This table collects calculated minimum direct gap, maximum zone-centre phonon frequency without LO shift, elastic constant C44 and c-axis thermal expansion coefficient at 300 K for 8 crystals that contain yttrium, obtained with PBEsol in Quantum ESPRESSO.

```
crystal  structure  minimum direct gap (eV)  max. phonon at Γ, no LO shift (cm⁻¹)  C44 (GPa)  c-axis thermal expansion coefficient at 300 K (×10⁻⁶/K)
YTlSe2        R-3m                      1.7                                   198      31.43                                                     24.8
KYSe2         R-3m                      2.6                                   211      24.88                                                     23.3
YTlS2         R-3m                      2.3                                   266      31.34                                                     25.5
LiYSe2        R-3m                      2.6                                   268      22.08                                                     28.9
LiYS2         R-3m                      2.8                                   308      24.22                                                     29.4
Y2O3         P-3m1                      4.6                                   503      87.30                                                     14.1
LaYO3        P-6m2                      2.1                                   609      29.59                                                      5.7
YPO4      I4_1/amd                      6.1                                  1039      73.50                                                      5.0
```

Crystals with a higher elastic constant C44 tend to have a smaller c-axis thermal expansion coefficient at 300 K. An exception appears when YTlSe2 is compared with LaYO3. With an elastic constant C44 of 31.43 GPa against 29.59 GPa, YTlSe2 has the higher elastic constant C44, while its c-axis thermal expansion coefficient at 300 K (24.8 ×10⁻⁶/K) is larger than that of LaYO3 (5.7 ×10⁻⁶/K).

The mean elastic constant C44 is 63.46 GPa for the 3 crystals that contain oxygen and 26.79 GPa for the others. The highest elastic constant C44 in the table belongs to Y2O3, at 87.30 GPa, and the lowest to LiYSe2, at 22.08 GPa.